# Calculated density and transverse speed of sound of crystals of space group P3m1 that contain sulfur

The table lists the density and transverse speed of sound of 16 crystals of space group P3m1 that contain sulfur, calculated with PET-OMat-S in UPET.

\begin{tabular}{lrr}
\hline
crystal & density (g/cm³) & transverse speed of sound (km/s) \\
\hline
Hg3TeS2 & 7.28 & 1.30 \\
Cd3Hg3TeS5 & 6.04 & 1.59 \\
Cd4Hg2Se3S3 & 5.79 & 1.63 \\
Cd6Te3Se2S & 5.33 & 1.63 \\
Zn8Te3Se4S & 5.12 & 2.13 \\
Mg3Hg3SeS5 & 4.94 & 1.87 \\
ZnCd5Se3S3 & 4.93 & 1.83 \\
Zn6Se5S & 4.92 & 2.36 \\
Zn4TeSeS2 & 4.74 & 2.35 \\
Mg2Cd4Se3S3 & 4.27 & 1.95 \\
ZnCuS2 & 4.23 & 2.31 \\
Mg4Hg2SeS5 & 4.09 & 2.03 \\
MgZnCd2S4 & 3.85 & 2.27 \\
Mg2ZnTe2S & 3.79 & 1.87 \\
Mg2Zn2TeS3 & 3.49 & 2.48 \\
LiAlS2 & 2.02 & 3.22 \\
\hline
\end{tabular}

The density and the transverse speed of sound mostly move in opposite directions: crystals with a higher density usually show a lower transverse speed of sound. The tendency does not hold for Zn6Se5S and Mg2ZnTe2S. Although Zn6Se5S has a higher density (4.92 g/cm³, compared with 3.79 g/cm³), its transverse speed of sound is higher: 2.36 km/s against 1.87 km/s. With 7.28 g/cm³, Hg3TeS2 has the highest density of all, while the density of LiAlS2, 2.02 g/cm³, is the lowest in the table.